# The volume per atom and Fermi velocity of crystals that contain cobalt

For each of 8 crystals that contain cobalt, the table gives the volume per atom and Fermi velocity, computed with r2SCAN+rVV10 using the unnamed code.

| crystal | volume per atom (Å³) | mean Fermi velocity (×10⁵ m/s) |
|---|---|---|
| AlFeCo2 (Heusler) | 11.238 | 6.161 |
| GaCo (CsCl type) | 11.397 | 2.666 |
| Al2CoRu (Heusler) | 12.251 | 5.878 |
| CoSi2 (fluorite) | 12.455 | 7.879 |
| TaCo2Rh (P4/mmm) | 12.543 | 3.617 |
| TiAl2Co (I4/mmm) | 13.576 | 2.689 |
| CoCuAgSn (Pmmm) | 14.558 | 3.893 |
| In2Co (P4/mmm) | 18.925 | 5.154 |

No crystal in the table has a volume per atom above that of In2Co, which comes to 18.925 Å³, and none falls below that of AlFeCo2, at 11.238 Å³. Plotting the Fermi velocity against the volume per atom for these crystals would give a scatter with no clear trend. The volume per atom of AlFeCo2 (11.238 Å³) is close to that of GaCo (11.397 Å³), but the Fermi velocity is not: 6.161 ×10⁵ m/s for AlFeCo2, 2.666 ×10⁵ m/s for GaCo.